Table of elastic constant C13 and product of resistivity and mean free path for crystals that contain aluminium

For 18 crystals that contain aluminium, the elastic constant C13 and product of resistivity and mean free path were calculated with PBEsol using the unnamed code, and the results are collected below.

\begin{tabular}{lrrr}
\hline
crystal & structure & C13 (GPa) & resistivity × mean free path (×10⁻¹⁶ Ω m²) \\
\hline
V2AlC & R-3m & 96.40 & 10.860 \\
NbAlCoCu & P4mm & 141.06 & 11.371 \\
AlNiCu & I4mm & 148.47 & 7.393 \\
TiAlAgRu & I-4m2 & 129.43 & 11.503 \\
VAlC2 & R-3m & 156.00 & 12.955 \\
AlCuAg2 & I-4m2 & 107.22 & 9.052 \\
AlCuAgIr & P3m1 & 106.35 & 9.591 \\
AlRhRuMo & P4mm & 211.73 & 7.861 \\
ZrAlC2 & R-3m & 128.56 & 7.805 \\
Ti2AlRu & P4/mmm & 141.74 & 11.109 \\
AlCu2Ru & P-3m1 & 96.61 & 7.698 \\
BaAlGe & P-6m2 & 23.05 & 20.449 \\
Al3NiCuRu & P4mm & 135.22 & 10.889 \\
Ta2AlRu3 & P4/mmm & 200.08 & 12.185 \\
BaAlSi & P-6m2 & 23.70 & 20.261 \\
Al5Mo & R32 & 74.13 & 19.531 \\
Ta3AlRu2 & P4/mmm & 141.71 & 12.704 \\
AlWCN & P3m1 & 130.06 & 23.136 \\
\hline
\end{tabular}

Within these crystals, the product of resistivity and mean free path gives little guide to the elastic constant C13. The product of resistivity and mean free path of AlRhRuMo (7.861 ×10⁻¹⁶ Ω m²) is close to that of ZrAlC2 (7.805 ×10⁻¹⁶ Ω m²), yet their elastic constant C13 values differ clearly (211.73 GPa and 128.56 GPa). BaAlGe sits at the bottom of the elastic constant C13 range with 23.05 GPa, and AlRhRuMo at the top with 211.73 GPa.